Calculated longitudinal speed of sound, volume per atom, shear modulus and Debye temperature for crystals that contain tin

Using MACE 0.3.16 and MACE-MPA-0, the longitudinal speed of sound, volume per atom, shear modulus and Debye temperature were calculated for 19 crystals that contain tin, as listed in the table below.

```
crystal       structure  longitudinal speed of sound (km/s)  volume per atom (Å³)  shear modulus (GPa)  elastic Debye temperature (K)
Hf4Hg3SnO12        Im-3                                 5.0                 13.38                 58.9                          340.5
PdPt5Sn8           P2/m                                 3.5                 21.87                 27.6                          189.9
Cu2AgAuSn2         I4mm                                 3.1                 18.85                 17.4                          168.4
YMn6Ge5Sn         P-6m2                                 5.2                 15.25                 77.7                          425.3
GeSnS2               Cm                                 3.4                 23.24                 14.3                          206.6
Co2AuSn          P4/mmm                                 4.0                 14.72                 45.2                          262.4
ZrWSn2S8           C2/m                                 3.9                 23.28                 23.8                          263.6
ZnSnAsP      I2_12_12_1                                 4.6                 24.68                 28.7                          277.6
Cu4SiSnTe6           Cm                                 3.5                 28.12                 18.5                          197.1
SiSnN2O              Cc                                 5.6                 15.39                 44.1                          434.4
Si7GeSnC7          P3m1                                 8.3                 12.21                 86.0                          666.3
TiSiSn2O8          Cmm2                                 7.9                 10.81                111.8                          666.1
Al2SnO5            Cmcm                                 7.7                 11.28                 78.9                          611.2
SrSn2PbO6        P4/mmm                                 5.8                 13.89                 81.8                          454.1
Pt3Sn        Cu3Au type                                 3.9                 16.71                 50.0                          222.4
HfSi2SnO8           P-1                                 7.7                 10.11                126.0                          669.2
Ni2SnBi           P-3m1                                 3.9                 18.74                 42.9                          261.0
Si2Ge2SnPb           Cm                                 3.8                 26.64                 20.4                          215.7
BeSnPb2Te4         P2/m                                 2.7                 31.00                 14.2                          150.3
```

Of all the crystals listed, Si7GeSnC7 comes out with the highest longitudinal speed of sound (8.3 km/s), while BeSnPb2Te4 has the lowest (2.7 km/s). The Debye temperature mostly rises along with the longitudinal speed of sound.

PdPt5Sn8 and GeSnS2 go against this: PdPt5Sn8 has a longitudinal speed of sound of 3.5 km/s and GeSnS2 one of 3.4 km/s, but the Debye temperature is 189.9 K for PdPt5Sn8 and 206.6 K for GeSnS2, so that of PdPt5Sn8 is lower. On average, the longitudinal speed of sound comes to 6.6 km/s for the 6 crystals that contain oxygen and to 4.1 km/s for the remaining ones.